Minimum direct gap and effective electron mass of crystals that contain strontium, as calculated

What you see in the table are the minimum direct gap and effective electron mass of 8 crystals that contain strontium, calculated with PW91 using GPAW 26.7.0. We took the structures as relaxed with PBEsol and did not relax them again. The mean atomic mass is not a calculated result. It follows directly from the formula.

| crystal | structure | minimum direct gap (eV) | electron mass (mₑ) | mean atomic mass (u) |
|---|---|---|---|---|
| Sr3PbF8 | C2/m | 5.40 | 0.81 | 51.84 |
| SrLaInO4 | I4mm | 3.74 | 0.77 | 57.91 |
| Sr3CdF8 | C2/m | 5.12 | 0.66 | 43.94 |
| SrCaTi2O6 | P4mm | 2.48 | 0.61 | 31.94 |
| BaSrZr2O6 | Pmm2 | 3.57 | 0.59 | 50.34 |
| SrTiO3 | cubic perovskite | 2.25 | 0.57 | 36.70 |
| SrZrO3 | cubic perovskite | 3.67 | 0.50 | 45.37 |
| SrS | rock salt | 2.90 | 0.40 | 59.84 |

Of all the crystals here, Sr3PbF8 has the largest minimum direct gap, at 5.40 eV, and SrTiO3 has the smallest, at 2.25 eV. As a rough pattern, crystals with a larger minimum direct gap also tend to have a larger effective electron mass, though not every pair follows it. Not every pair fits. For SrZrO3 the minimum direct gap is 3.67 eV and for SrCaTi2O6 it is 2.48 eV, so SrZrO3 is ahead there. Its effective electron mass, however, is smaller: 0.50 mₑ for SrZrO3, 0.61 mₑ for SrCaTi2O6. There is a further exception when you compare SrS with SrTiO3. The minimum direct gap of SrS is larger (2.90 eV versus 2.25 eV). Its effective electron mass is nevertheless smaller, 0.40 mₑ against 0.57 mₑ for SrTiO3. For SrLaInO4 and SrZrO3 the minimum direct gap is almost equal, 3.74 eV versus 3.67 eV. The effective electron mass is not: 0.77 mₑ versus 0.50 mₑ.